# Single layers that contain chlorine: mean nearest-neighbour distance and band gap

For 7 single layers that contain chlorine, we calculated the mean nearest-neighbour distance and band gap with r2SCAN+D3(BJ)-ATM as implemented in the unnamed code.

| crystal | mean nearest-neighbour distance (Å) | band gap (eV) |
|---|---|---|
| LuYCl6 | 2.596 | 5.6 |
| NaNbCl6 | 2.412 | 2.6 |
| Zr4IN4Cl3 | 2.328 | 2.2 |
| GaTeCl | 2.325 | 2.7 |
| Zr8IBrN8Cl6 | 2.319 | 2.3 |
| Zr4BrN4Cl3 | 2.311 | 2.3 |
| Ti4BrN4Cl3 | 2.157 | 0.9 |

The band gap is largest for LuYCl6 and smallest for Ti4BrN4Cl3. On the whole, the mean nearest-neighbour distance and the band gap rise together, with a larger mean nearest-neighbour distance mostly matching a larger band gap. A departure from this pattern appears for Zr4IN4Cl3 and Zr8IBrN8Cl6. The mean nearest-neighbour distance is larger for Zr4IN4Cl3 (2.328 Å) than for Zr8IBrN8Cl6 (2.319 Å), yet the band gap is smaller for Zr4IN4Cl3 (2.2 eV) than for Zr8IBrN8Cl6 (2.3 eV). Separating the 4 crystals that contain nitrogen from the rest gives mean band gap values of 1.9 eV and 3.6 eV, respectively.